Densities of states near the Fermi level of crystals of space group Pmm2 that contain silicon

The table below collects the densities of states near the Fermi level for 8 crystals of space group Pmm2 that contain silicon, computed with MS2 in VASP. For the structures, we used ones already relaxed with r2SCAN, a separate method from the one used here. One column doesn't come from the calculations at all. The mean atomic mass follows directly from each formula.

| crystal | DOS within 0.2 eV of the Fermi level (states/eV per atom) | mean atomic mass (u) |
|---|---|---|
| Zr2HfSiN4 | 0.21 | 55.63 |
| ZrHfTa2Si4 | 0.39 | 92.99 |
| ZrHfTi2Si4 | 0.43 | 59.72 |
| TiTaMo2Si4 | 0.44 | 66.63 |
| Ti2TaWSi4 | 0.45 | 71.61 |
| TiTaV2Si4 | 0.48 | 55.38 |
| Zr2TiNbSi2C2 | 0.48 | 50.43 |
| HfTi2WSi4 | 0.51 | 71.30 |

Nothing in the table has a density of states near the Fermi level above that of HfTi2WSi4, 0.51 states/eV per atom, or below that of Zr2HfSiN4, 0.21 states/eV per atom. Sorting these crystals by mean atomic mass tells us nothing clear about their density of states near the Fermi level. Look at Zr2HfSiN4 and TiTaV2Si4. Their mean atomic mass is nearly the same (55.63 u, 55.38 u), but the density of states near the Fermi level is not: 0.21 states/eV per atom for Zr2HfSiN4, 0.48 states/eV per atom for TiTaV2Si4. The 4 crystals that contain zirconium have a mean density of states near the Fermi level of 0.38 states/eV per atom, and the rest a mean of 0.47 states/eV per atom.